# The defect formation energy, maximum shift of a host atom and outward shift of the neighbours of antimony vacancies

Here we collect calculated values of the defect formation energy, maximum shift of a host atom and outward shift of the neighbours for 11 antimony vacancies. Every value comes from PBE+D3(BJ) calculations run in VASP.

| crystal | crystal structure | defect | defect formation energy (eV) | max. shift of a host atom (Å) | mean outward shift of neighbours (Å) |
|---|---|---|---|---|---|
| SbOF | Pnma | Sb vacancy, cell of 23 atoms | 5.602 | 1.03 | 0.273 |
| BiSbTe2Se | Cm | Sb vacancy (next to 4 Se and 2 Te), cell of 29 atoms | 1.786 | 0.89 | 0.159 |
| Sb2AsS2 | C2/m | Sb vacancy (5-fold site), cell of 29 atoms | 2.527 | 0.33 | 0.093 |
| BiSbSe3 | R3m | Sb vacancy, cell of 34 atoms | 2.300 | 0.12 | 0.042 |
| Sb4Te3Se3 | C2/m | Sb vacancy (next to 2 Se and 4 Te), cell of 29 atoms | 1.475 | 0.36 | 0.004 |
| Sb2Te2Se | R-3m | Sb vacancy, cell of 34 atoms | 1.913 | 0.10 | -0.017 |
| Bi2SbTe3 | P3m1 | Sb vacancy (6-fold site), cell of 35 atoms | 1.720 | 0.14 | -0.022 |
| Sb4Te5Se | C2/m | Sb vacancy (next to 1 Se and 5 Te), cell of 29 atoms | 1.575 | 0.17 | -0.053 |
| BiSb3Te6 | R3m | Sb vacancy (site 2 of 3), cell of 29 atoms | 1.707 | 0.15 | -0.063 |
| Sb4Te5S | P1 | Sb vacancy (site 2 of 4), cell of 29 atoms | 1.620 | 0.20 | -0.091 |
| Sb2Te3 | Pnma | Sb vacancy (6-fold site), cell of 39 atoms | 1.561 | 1.29 | -0.242 |

We find no clear pattern linking the defect formation energy to the maximum shift of a host atom in this set. The maximum shift of a host atom ranges from 0.10 Å for the Sb vacancy in Sb2Te2Se up to 1.29 Å for the Sb vacancy in Sb2Te3. All defects considered here are neutral. Their energies are given for atoms exchanged with the pure elements.